We calculated ionisation energy, band gap and electron affinity for 8 sheets that contain chlorine with PBE. ABINIT was used for all runs. The results are listed below. All structures had first been relaxed using PBEsol.

| crystal | ionisation energy (eV) | band gap (eV) | electron affinity (eV) |
|---|---|---|---|
| AgBiCl4 | 6.211 | 1.707 | 4.50 |
| MnCdCl4 | 6.273 | 1.968 | 4.30 |
| KBiCl4 | 7.411 | 2.756 | 4.66 |
| CdHgCl4 | 7.599 | 2.817 | 4.78 |
| BiSbCl6 | 7.129 | 2.880 | 4.25 |
| ZnCdCl4 | 7.781 | 4.204 | 3.58 |
| CaCdCl4 | 8.010 | 4.218 | 3.79 |
| MgCdCl4 | 7.881 | 4.317 | 3.56 |

CaCdCl4 and AgBiCl4 mark the two ends of the ionisation energy range. The value is 8.010 eV for CaCdCl4 and 6.211 eV for AgBiCl4. Where the band gap is larger, the ionisation energy is mostly higher too. Compare BiSbCl6 with KBiCl4. The band gap is 2.880 eV for BiSbCl6 and 2.756 eV for KBiCl4. The ionisation energy is 7.129 eV for BiSbCl6 and 7.411 eV for KBiCl4, so BiSbCl6 has the lower ionisation energy despite its larger band gap. The mean ionisation energy is 7.509 eV for crystals that contain cadmium, of which there are 5. For the rest it is 6.917 eV.